Calculations with EAM in LAMMPS provide the Poisson's ratio, minimum optical phonon frequency and elastic constant C12 of the 6 elemental crystals shown in the table below.

```
crystal  structure  Poisson's ratio  min. optical phonon at Γ (cm⁻¹)  C12 (GPa)
Ti          P6/mmm            0.363                            -91.6      100.5
Ru             hcp            0.316                            159.4      325.0
Pd        P6_3/mmc            0.382                             58.9      172.4
Au             hcp            0.419                             47.0      155.8
Au        P6_3/mmc            0.420                             34.1      155.7
Re             hcp            0.307                            126.9      299.7
```

Without exception, the order of the crystals by minimum optical phonon frequency is identical to their order by elastic constant C12. At the extremes of the table are Ru, whose elastic constant C12 of 325.0 GPa is the highest elastic constant C12 listed, and Ti, whose elastic constant C12 of 100.5 GPa is the lowest elastic constant C12. A negative phonon frequency in the table stands for an imaginary one. It follows that the corresponding structure is not stable in this form.